**Calculated transverse speed of sound, minimum direct gap and longitudinal speed of sound of crystals that contain magnesium**

I computed the transverse speed of sound, minimum direct gap and longitudinal speed of sound of 8 crystals that contain magnesium at the PBE level with the unnamed plane-wave code, and the table below summarizes the values.

| crystal | structure | transverse speed of sound (km/s) | minimum direct gap (eV) | longitudinal speed of sound (km/s) |
|---|---|---|---|---|
| Mg2SiGeO6 | R3 | 4.9 | 4.6 | 8.56 |
| MgGa2O4 | R3m | 3.9 | 2.4 | 7.25 |
| MgSe | rock salt | 3.2 | 2.4 | 5.31 |
| Mg3Zn3N4 | P2/m | 3.0 | 0.9 | 5.96 |
| MgS2 | R-3m | 2.9 | 1.0 | 5.97 |
| MgGeAs2 | Pna2_1 | 2.5 | 0.6 | 4.60 |
| MgZn3Cd2O6 | P31m | 2.4 | 0.7 | 5.30 |
| MgHgTeSe | R3m | 1.6 | 0.2 | 3.15 |

There is a general tendency for the transverse speed of sound to be higher when the minimum direct gap is larger. This does not hold for MgS2 and Mg3Zn3N4. Although the minimum direct gap of MgS2 is larger (1.0 eV compared with 0.9 eV), its transverse speed of sound of 2.9 km/s is lower than the 3.0 km/s of Mg3Zn3N4.

The mean minimum direct gap is 2.6 eV among the 3 crystals that contain oxygen and 1.0 eV among the others. In this set, the minimum direct gap is largest for Mg2SiGeO6 and smallest for MgHgTeSe.